The table lists the shear modulus, elastic constant C44, volume per atom and minimum optical phonon frequency of 19 crystals that contain thallium, all calculated with SevenNet-0 in SevenNet 0.13.0.

\begin{tabular}{lrrrrr}
\hline
crystal & structure & shear modulus (GPa) & C44 (GPa) & volume per atom (Å³) & min. optical phonon at Γ (cm⁻¹) \\
\hline
YTlO3 & R32 & 36.87 & 36 & 15.0 & 95 \\
Tl2O3 & R-3c & 29.73 & 26 & 15.1 & 67 \\
TlAgO2 & R-3m & 15.51 & 5 & 17.1 & 61 \\
CsTlF3 & cubic perovskite & 15.75 & 13 & 22.1 & 47 \\
Y3ZnTlP4 & P-43m & 6.34 & 4 & 30.2 & 46 \\
In3TlN4 & P3m1 & 42.10 & 37 & 16.6 & 46 \\
CsTlPb2F6 & R3 & 9.59 & 13 & 22.5 & 36 \\
Zr3Tl & Pm-3n & 14.08 & 6 & 23.0 & 31 \\
In3TlAs4 & P3m1 & 14.50 & 14 & 30.4 & 28 \\
CsTlBr3 & cubic perovskite & 7.11 & 5 & 40.6 & 24 \\
In3TlSb4 & P3m1 & 11.16 & 10 & 37.2 & 22 \\
AlTlAsP & P3m1 & 19.23 & 14 & 26.2 & 20 \\
Ba4TlCdSn2 & R-3m & 5.28 & 5 & 39.0 & 12 \\
CsTlI3 & cubic perovskite & 2.62 & 2 & 49.4 & -30 \\
KTlSnF6 & P3m1 & 8.89 & 8 & 17.5 & -41 \\
Tl2PBr & P4/mmm & 7.50 & 5 & 25.2 & -91 \\
Tl2BrF & P4/mmm & 6.47 & 3 & 31.6 & -107 \\
Al2Tl2SO3 & R-3m & 23.21 & 15 & 20.0 & -151 \\
LiTlF4 & R-3m & 13.80 & 31 & 12.8 & -163 \\
\hline
\end{tabular}

Sorting the table by elastic constant C44 shows the shear modulus increasing for the most part. An exception is CsTlPb2F6: its elastic constant C44 is higher than that of TlAgO2 (13 GPa against 5 GPa), yet its shear modulus is lower (9.59 GPa against 15.51 GPa). The 3 crystals that contain bromine have a mean elastic constant C44 of 4 GPa, the remainder one of 15 GPa. By convention, imaginary phonon frequencies are entered in the table as negative numbers, and their presence shows that the structure is not stable as modelled.